**Mean nearest-neighbour distance, formation energy and density of crystals of four elements**

Calculations with PBEsol in Quantum ESPRESSO 7.5 give the mean nearest-neighbour distance, formation energy and density of the 16 crystals of four elements shown in the table. Mean atomic mass is fixed by the formula and needs no calculation.

| crystal | mean nearest-neighbour distance (Å) | mean atomic mass (u) | formation energy (eV/atom) | density (g/cm³) |
|---|---|---|---|---|
| Ge2PbTe2Se (P3m1) | 2.895 | 114.44 | -0.2249 | 7.1 |
| ZrWTe2Se2 (P2/m) | 2.644 | 114.70 | -0.5493 | 8.0 |
| MnNiAgGe (F-43m) | 2.621 | 73.53 | 0.1180 | 8.8 |
| Sc2GaInSe6 (P-6m2) | 2.616 | 74.83 | -0.9003 | 4.9 |
| CdHgSeS (R3m) | 2.560 | 106.01 | -0.3710 | 6.6 |
| Sc2AlGaSe6 (Cm) | 2.516 | 66.04 | -1.1002 | 4.8 |
| Ti2NbVS8 (P2/m) | 2.362 | 41.34 | -1.0859 | 3.9 |
| Li2Zn2PN (R3m) | 2.168 | 31.60 | -0.3476 | 4.3 |
| Ba2TiMoO6 (Fm-3m) | 2.160 | 51.45 | -2.8753 | 6.7 |
| Sr2ZrHfO6 (C2/m) | 2.158 | 54.09 | -3.4430 | 6.6 |
| GaCd4CuO6 (P2/m) | 2.118 | 56.58 | -1.0332 | 7.8 |
| RbScTa2O6 (I-42m) | 2.113 | 58.83 | -2.6138 | 8.0 |
| NbVAg2O6 (Fm-3m) | 2.048 | 45.56 | -1.6871 | 6.7 |
| Y2TaNbO8 (P2) | 1.972 | 48.30 | -3.3163 | 6.7 |
| AlGa5PN5 (P3m1) | 1.972 | 39.72 | -0.5735 | 5.3 |
| Al2GaInN4 (Pm) | 1.927 | 36.82 | -0.8468 | 5.2 |

Crystals with a larger mean nearest-neighbour distance generally have a higher mean atomic mass. The tendency does not hold for Ti2NbVS8 and RbScTa2O6: the mean nearest-neighbour distance of Ti2NbVS8 is larger (2.362 Å against 2.113 Å), while its mean atomic mass is lower (41.34 u against 58.83 u). The mean nearest-neighbour distance of ZrWTe2Se2 (2.644 Å) is close to that of Sc2GaInSe6 (2.616 Å), while the mean atomic mass is 114.70 u and 74.83 u respectively. Among these crystals the mean nearest-neighbour distance is largest for Ge2PbTe2Se (2.895 Å) and smallest for Al2GaInN4 (1.927 Å).